# Minimum direct gaps of crystals with the rutile structure

We used FLEUR with PW91 to calculate the minimum direct gaps of 7 crystals with the rutile structure. The table shows what came out. Before these calculations, the crystal structures had been relaxed with PBE. The mean atomic mass in the table is not a calculated result, since it follows directly from the formula.

| crystal | minimum direct gap (eV) | mean atomic mass (u) |
|---|---|---|
| SnO2 | 0.627 | 50 |
| CdF2 | 2.915 | 50 |
| GeO2 | 1.167 | 35 |
| TiO2 | 1.831 | 27 |
| MgF2 | 6.858 | 21 |
| SiO2 | 5.064 | 20 |
| MgH2 | 4.571 | 9 |

- Most of the time, the crystals whose minimum direct gap is larger are the ones whose mean atomic mass is lower.
- This does not hold for MgF2 and MgH2, though: the minimum direct gap of MgF2 is larger (6.858 eV compared with 4.571 eV), yet its mean atomic mass is higher than that of MgH2 (21 u compared with 9 u).
- The 4 crystals that contain oxygen have a mean minimum direct gap of 2.172 eV, compared with 4.781 eV for the others.
- The minimum direct gap falls steadily along SiO2 5.064 eV, GeO2 1.167 eV, SnO2 0.627 eV, where one element moves down its group of the periodic table.